The outward shift of the neighbours and maximum shift of a host atom given below for 13 point defects in crystals that contain arsenic come from calculations with SevenNet-l3i5 in SevenNet.

| crystal | crystal structure | defect | mean outward shift of neighbours (Å) | max. shift of a host atom (Å) |
|---|---|---|---|---|
| In2AsP | P-4m2 | As vacancy, cell of 31 atoms | −0.50 | 0.525 |
| In3As2P | P3m1 | In vacancy (next to 3 As and 1 P), cell of 23 atoms | −0.30 | 0.309 |
| Al2AsP | P3m1 | Al vacancy (next to 3 As and 1 P), cell of 35 atoms | −0.27 | 0.300 |
| CdSnAs2 | R-3m | As-on-Sn antisite, cell of 28 atoms | −0.25 | 0.260 |
| Al6AsP5 | P3m1 | Al vacancy (site 5 of 6), cell of 35 atoms | −0.19 | 0.267 |
| GaInBiAs | R3m | As-on-Bi antisite, cell of 28 atoms | −0.17 | 0.187 |
| In8As7P | R3 | As-on-In antisite (site 1 of 4), cell of 32 atoms | −0.14 | 0.297 |
| ScMnAsO | P4/nmm | Mn vacancy, cell of 31 atoms | −0.09 | 0.422 |
| AlGa6SbAs6 | Cm | Al-on-Ga antisite (site 1 of 6), cell of 28 atoms | 0.00 | 0.006 |
| In2SbAs | P3m1 | Sb-on-In antisite (next to 1 As and 3 Sb), cell of 36 atoms | 0.01 | 0.253 |
| In6SbAs4P | Cm | Sb-on-In antisite (site 4 of 4), cell of 36 atoms | 0.01 | 0.139 |
| AlAs | zinc blende | Al-on-As antisite, cell of 32 atoms | 0.09 | 0.093 |
| BaInAuAs2 | P3m1 | Au-on-As antisite (3-fold site), cell of 30 atoms | 0.10 | 0.097 |

There is a general tendency for the maximum shift of a host atom to be smaller where the outward shift of the neighbours is larger. The Mn vacancy in ScMnAsO and the As-on-Sn antisite in CdSnAs2 go against this tendency: with an outward shift of the neighbours of −0.09 Å, the Mn vacancy in ScMnAsO exceeds the As-on-Sn antisite in CdSnAs2 (−0.25 Å) in this respect, yet its maximum shift of a host atom, 0.422 Å, is larger than that of the As-on-Sn antisite in CdSnAs2, 0.260 Å. The Au-on-As antisite in BaInAuAs2 likewise breaks the pattern when set beside the Al-on-Ga antisite in AlGa6SbAs6. With 0.10 Å, its outward shift of the neighbours is larger than the 0.00 Å of the Al-on-Ga antisite in AlGa6SbAs6, but its maximum shift of a host atom (0.097 Å) is larger than that of the Al-on-Ga antisite in AlGa6SbAs6 (0.006 Å).